## Crystals that contain gallium and their calculated effective hole mass and mean nearest-neighbour distance

For 9 crystals that contain gallium, the effective hole mass and mean nearest-neighbour distance were calculated with LDA, using SIESTA, and are collected in the table that follows.

```
crystal              hole mass (mₑ)  mean nearest-neighbour distance (Å)
Mg2Zn4Ga3InO12 (Pm)            0.91                                1.938
GaInN2 (Cm)                    0.23                                1.989
YScGaN3 (P3m1)                 0.61                                2.223
AlGa2BAs4 (Pm)                 0.16                                2.267
Al3Ga3P5N (Pmm2)               0.30                                2.269
Ga4AsP3 (Amm2)                 0.17                                2.354
Al4GaP5 (Imm2)                 0.31                                2.355
AlGaInAs3 (Imm2)               0.09                                2.481
GaAlSb2 (Cm)                   0.08                                2.640
```

The mean nearest-neighbour distance ranges from 1.938 Å for Mg2Zn4Ga3InO12 to 2.640 Å for GaAlSb2. A general tendency may be observed here: the larger the effective hole mass, the smaller, as a rule, the mean nearest-neighbour distance. The tendency does not hold in every case. Compare Al4GaP5 and AlGa2BAs4: the former has the larger effective hole mass (0.31 mₑ against 0.16 mₑ), but its mean nearest-neighbour distance is larger (2.355 Å against 2.267 Å).